Films that contain thallium: ionisation energy, mean nearest-neighbour distance and minimum direct gap

The following table holds calculated ionisation energy, mean nearest-neighbour distance and minimum direct gap for 6 films that contain thallium. We run all calculations with r2SCAN in VASP.

| crystal | crystal structure | film | ionisation energy (eV) | mean nearest-neighbour distance (Å) | minimum direct gap (eV) |
|---|---|---|---|---|---|
| InTlTe2(101) | I4/mcm | 10.9 Å | 5.072 | 2.911 | 1.402 |
| TlS(101) | I4/mcm | 7.7 Å | 5.188 | 2.581 | 1.666 |
| Tl3AsSe3(11-20) | R3m | 4.9 Å | 4.634 | 2.659 | 2.059 |
| TlCl(110) | rock salt | 11.2 Å | 5.482 | 3.102 | 2.415 |
| TlBS3(010) | P2_1/c | 11.8 Å | 4.920 | 2.158 | 2.428 |
| TlI(110) | CsCl type | 11.9 Å | 5.751 | 3.525 | 2.474 |

As a rule, where the ionisation energy is higher, the mean nearest-neighbour distance is larger too. Compare TlS(101) with InTlTe2(101): TlS(101) has the higher ionisation energy, 5.188 eV against 5.072 eV, while its mean nearest-neighbour distance of 2.581 Å is smaller than the 2.911 Å of InTlTe2(101). The mean nearest-neighbour distance ranges from 2.158 Å for TlBS3(010) to 3.525 Å for TlI(110).